Below are 15 crystals of space group I-42d. For each, the Debye temperature and elastic constant C12 were calculated with MACE-MPA-0, using MACE.

```
crystal  elastic Debye temperature (K)  C12 (GPa)
NaGaSe2                            164       21.9
GaAgSe2                            194       42.5
B2TeC                              630       97.6
Si2GeC                             429      102.8
B2CS                              1017      121.5
CdSnAs2                            177       43.7
GeO2                               306       -9.2
SnO2                               188        5.4
BeCuO2                             528      155.0
ZnCdSe2                            208       40.9
MgTiN2                             603      106.8
MgCdTe2                            164       27.9
ZnSnSb2                            179       37.3
ZnCl2                              145        0.9
TiCdN2                             404      113.8
```

The Debye temperature reaches its maximum for B2CS and its minimum for ZnCl2. The two values are 1017 K and 145 K. On the whole, the elastic constant C12 is higher where the Debye temperature is higher. This is a tendency, not a law.

Compare GeO2 and CdSnAs2. The Debye temperature of GeO2 is higher, at 306 K against 177 K. Yet its elastic constant C12 is lower: -9.2 GPa against 43.7 GPa. B2TeC is a further exception. Its Debye temperature is higher than that of TiCdN2, 630 K against 404 K. Yet its elastic constant C12 is lower, 97.6 GPa against 113.8 GPa.